Calculated band gaps of crystals that contain oxygen

The band gaps in this table belong to 10 crystals that contain oxygen and result from calculations with LDA in CP2K. The crystal structures were relaxed with PBEsol before these calculations. Unlike the other columns, the mean atomic mass comes from the chemical formula, not from a calculation.

| crystal | mean atomic mass (u) | band gap (eV) |
|---|---|---|
| MgCoO2 (P4/mmm) | 28.81 | 0.0 |
| LaMg2PO2 (I4/mmm) | 41.75 | 0.0 |
| TiCr3O6 (R3) | 29.98 | 0.0 |
| NiSbO3 (R3c) | 45.69 | 0.0 |
| CrSb2O6 (P-31m) | 43.50 | 0.0 |
| MgZn2CdO4 (Amm2) | 41.43 | 0.6 |
| InGaZnO4 (R3m) | 44.85 | 1.1 |
| KYSn2O6 (I-42m) | 46.14 | 1.4 |
| V2O5 (Pmmn) | 25.98 | 1.6 |
| AlCuO2 (P6_3/mmc) | 30.63 | 1.9 |

If you sort by band gap, the mean atomic masses come out with no clear pattern.